Transverse speed of sound, elastic constant C44 and elastic constant C12 of crystals of three elements

The table lists 12 crystals of three elements with their transverse speed of sound, elastic constant C44 and elastic constant C12. All values were calculated with PBE+D3(BJ) in GPAW.

| crystal | transverse speed of sound (km/s) | C44 (GPa) | C12 (GPa) |
|---|---|---|---|
| Mg2AsBr (R3m) | 1.85 | 9 | 38.21 |
| NaAgSe (P4/nmm) | 1.84 | 15 | 22.20 |
| CaMg2Bi2 (P-3m1) | 2.07 | 28 | 27.38 |
| CaMg2Sb2 (P-3m1) | 2.67 | 32 | 30.91 |
| Al3As2P (P3m1) | 3.58 | 37 | 50.04 |
| Al3AsP2 (P3m1) | 3.96 | 39 | 53.69 |
| Al3SbAs2 (I-4m2) | 3.01 | 46 | 27.26 |
| LiBeP (P4/nmm) | 4.89 | 46 | 7.44 |
| GaIn3P4 (P-43m) | 2.77 | 47 | 55.06 |
| GaCuS2 (P4/mmm) | 3.09 | 50 | 70.85 |
| Al3AsP2 (I-4m2) | 3.95 | 58 | 34.72 |
| GaB3P4 (P-43m) | 5.66 | 127 | 79.46 |

- Of all the crystals here, GaB3P4 has the highest transverse speed of sound: 5.66 km/s. At the other end sits NaAgSe, with 1.84 km/s.
- Compare the elastic constant C44 with the transverse speed of sound. In most cases the crystal whose elastic constant C44 is higher also has the higher transverse speed of sound.
- GaIn3P4 and Al3As2P break the pattern. With 47 GPa against 37 GPa, GaIn3P4 has the higher elastic constant C44. Its transverse speed of sound of 2.77 km/s is lower than the 3.58 km/s of Al3As2P.